Calculated mean nearest-neighbour distance and minimum direct gap of crystals of space group P-6m2

Here we look at 7 crystals of space group P-6m2. Their mean nearest-neighbour distance and minimum direct gap, as listed below, are results of calculations with LDA, performed in CP2K 2026.2. Only the mean atomic mass is not a calculated quantity here, as it follows from the formula.

| crystal | mean nearest-neighbour distance (Å) | minimum direct gap (eV) | mean atomic mass (u) |
|---|---|---|---|
| Al6PN5 | 1.88 | 1.625 | 21.91 |
| Sc3AlN4 | 2.07 | 1.526 | 27.23 |
| KCdHCO3 | 1.64 | 1.253 | 30.36 |
| AlSe | 2.43 | 2.001 | 52.98 |
| GaSe | 2.43 | 0.729 | 74.35 |
| MgPbSeS | 2.78 | 0.813 | 85.63 |
| InSe | 2.63 | 0.188 | 96.90 |

- Among these crystals, the minimum direct gap is largest for AlSe and smallest for InSe, with values of 2.001 eV and 0.188 eV respectively.
- In most cases, a crystal whose minimum direct gap is larger has a mean atomic mass that is lower.
- The trend does not hold for AlSe and Sc3AlN4. Although the minimum direct gap of AlSe is larger (2.001 eV compared with 1.526 eV), its mean atomic mass of 52.98 u is higher than the 27.23 u of Sc3AlN4.
- Of the crystals in the table, 3 contain aluminium. Their mean minimum direct gap is 1.717 eV, whereas the remaining crystals have a mean of 0.746 eV.
- The series AlSe 2.001 eV, GaSe 0.729 eV, InSe 0.188 eV is instructive. Only one element changes, moving down a group of the periodic table, and the minimum direct gap falls at every step.